The table lists formation energy and volume per atom for 15 crystals that contain rhenium. I calculated every value with rev-vdW-DF2, running Quantum ESPRESSO 7.5.

```json
[
  {"crystal": "ReW4 (R-3m)", "formation energy (eV/atom)": 0.04, "volume per atom (Å³)": 15.7},
  {"crystal": "ReMoS4 (P-6m2)", "formation energy (eV/atom)": -0.71, "volume per atom (Å³)": 17.6},
  {"crystal": "ReW2MoS8 (P-6m2)", "formation energy (eV/atom)": -0.84, "volume per atom (Å³)": 17.9},
  {"crystal": "Ti2ReWS8 (Pmm2)", "formation energy (eV/atom)": -1.07, "volume per atom (Å³)": 18.3},
  {"crystal": "Nb2ReWS8 (Pmm2)", "formation energy (eV/atom)": -1.06, "volume per atom (Å³)": 18.4},
  {"crystal": "ReSeS (P6_3mc)", "formation energy (eV/atom)": -0.26, "volume per atom (Å³)": 18.5},
  {"crystal": "ReMoTe2S2 (P-6m2)", "formation energy (eV/atom)": -0.29, "volume per atom (Å³)": 21.8},
  {"crystal": "Re4Te5SeS2 (P3m1)", "formation energy (eV/atom)": 0.08, "volume per atom (Å³)": 22.0},
  {"crystal": "ReMoTe2Se2 (P-6m2)", "formation energy (eV/atom)": -0.14, "volume per atom (Å³)": 23.3},
  {"crystal": "NbReTe2Se2 (P-6m2)", "formation energy (eV/atom)": -0.23, "volume per atom (Å³)": 23.7},
  {"crystal": "Re3WTe7S (Pm)", "formation energy (eV/atom)": 0.00, "volume per atom (Å³)": 24.7},
  {"crystal": "Re2W2Te7Se (Pm)", "formation energy (eV/atom)": -0.03, "volume per atom (Å³)": 25.4},
  {"crystal": "PdReTe4 (P-3m1)", "formation energy (eV/atom)": 0.08, "volume per atom (Å³)": 25.4},
  {"crystal": "ReTe2 (R3m)", "formation energy (eV/atom)": 0.23, "volume per atom (Å³)": 26.1},
  {"crystal": "ReTe2 (P6_3/mmc)", "formation energy (eV/atom)": 0.23, "volume per atom (Å³)": 26.2}
]
```

In terms of volume per atom, the range runs from 15.7 Å³ for ReW4 up to 26.2 Å³ for ReTe2 (P6_3/mmc). There is a tendency for a larger volume per atom to come with a higher formation energy. ReMoTe2S2 doesn't follow this. Its volume per atom is larger than that of ReW4 (21.8 Å³ against 15.7 Å³), yet its formation energy, -0.29 eV/atom, is lower than the 0.04 eV/atom of ReW4. Ti2ReWS8 and ReSeS have nearly the same volume per atom (18.3 Å³ and 18.5 Å³), but clearly different values of the formation energy: -1.07 eV/atom against -0.26 eV/atom. A mean volume per atom of 24.3 Å³ holds for the 9 crystals that contain tellurium, compared with 17.7 Å³ for the others.